### Comparison of films with (110) faces by minimum direct gap, electron affinity and ionisation energy

Runs with PBE in ABINIT 10.8.3 give the minimum direct gap, electron affinity and ionisation energy of 6 films with (110) faces shown below.

```
crystal    crystal structure              film  minimum direct gap (eV)  electron affinity (eV)  ionisation energy (eV)
AlAs(110)        zinc blende             8.1 Å                    1.675                     4.2                    5.36
SiC(110)         zinc blende  12.4 Å, H-capped                    1.826                     3.2                    5.07
InP(110)         zinc blende             4.2 Å                    1.842                     3.6                    5.42
BN(110)          zinc blende            11.5 Å                    2.954                     4.2                    6.68
LiH(110)           rock salt             5.7 Å                    3.400                     1.2                    4.52
SiO2(110)              I-42d             8.9 Å                    3.641                     4.5                    8.16
```

Across the table, ionisation energies and electron affinities mostly rise together. Not every pair follows the rule. The ionisation energy of InP(110) is higher than that of AlAs(110), 5.42 eV against 5.36 eV, yet its electron affinity, 3.6 eV, is smaller than that of AlAs(110), 4.2 eV. The electron affinity ranges from 1.2 eV for LiH(110) to 4.5 eV for SiO2(110).